Computed values of densities of states near the Fermi level for crystals that contain magnesium

For 8 crystals that contain magnesium, the table gives the densities of states near the Fermi level as calculated with LDA in CP2K. The geometries come from an earlier relaxation with rev-vdW-DF2. The mean atomic mass requires no calculation of the crystal. It follows from the formula alone.

| crystal | structure | mean atomic mass (u) | DOS within 0.2 eV of the Fermi level (states/eV per atom) |
|---|---|---|---|
| Mg2CdGeS4 | Cm | 45 | 0.0 |
| Mg2ZnCdO4 | P4mm | 36 | 0.0 |
| Mg2CdGeSe4 | Cm | 69 | 0.1 |
| Mg2Zn2Te2SeS | P4mm | 68 | 0.1 |
| Mg2Mn2Te2SeS | P4mm | 66 | 0.2 |
| Mg2Hg2Te2SeS | P4mm | 102 | 0.3 |
| MgGe2SnTe5 | P3m1 | 103 | 0.6 |
| MgCdTe2 | P-6m2 | 98 | 0.6 |

In most cases, where the mean atomic mass is higher, the density of states near the Fermi level is higher too. Mg2CdGeSe4 and Mg2Mn2Te2SeS depart from this pattern. The mean atomic mass is higher for Mg2CdGeSe4 (69 u) than for Mg2Mn2Te2SeS (66 u), yet the density of states near the Fermi level of Mg2CdGeSe4, at 0.1 states/eV per atom, is lower than the 0.2 states/eV per atom found for Mg2Mn2Te2SeS. A nearly equal mean atomic mass, 102 u for Mg2Hg2Te2SeS and 103 u for MgGe2SnTe5, does not mean a similar density of states near the Fermi level. The values are 0.3 states/eV per atom and 0.6 states/eV per atom.